Calculated lattice parameter a, density and longitudinal speed of sound of crystals of space group Pa-3

I calculated the lattice parameter a, density and longitudinal speed of sound of 9 crystals of space group Pa-3 with r2SCAN+D3(BJ), using VASP, and put the results in the table below. The mean atomic mass in the table is taken from the formula and is not a calculation result.

```
crystal  mean atomic mass (u)  a (Å)  density (g/cm³)  longitudinal speed of sound (km/s)
RuSe2                    86.3  5.943            8.195                               6.031
HfTe2                   144.6  7.058            8.194                               3.756
RuS2                     55.1  5.606            6.229                               7.714
TiTe2                   101.0  6.873            6.201                               4.124
TiSe2                    68.6  6.277            5.528                               5.189
AlSb                     74.4  7.521            4.644                               4.802
AlAs                     51.0  6.930            4.068                               5.967
TiS2                     37.3  5.969            3.498                               7.097
AlP                      29.0  6.674            2.590                               8.088
```

In general, the mean atomic mass goes down as the longitudinal speed of sound goes up. Where the longitudinal speed of sound is higher, the mean atomic mass tends to be lower. One case that doesn't fit is RuSe2 compared with TiSe2. The longitudinal speed of sound of RuSe2 is 6.031 km/s and that of TiSe2 is 5.189 km/s, but the mean atomic mass of RuSe2 (86.3 u) is higher than the 68.6 u of TiSe2. The longitudinal speed of sound ranges from 3.756 km/s for HfTe2 up to 8.088 km/s for AlP.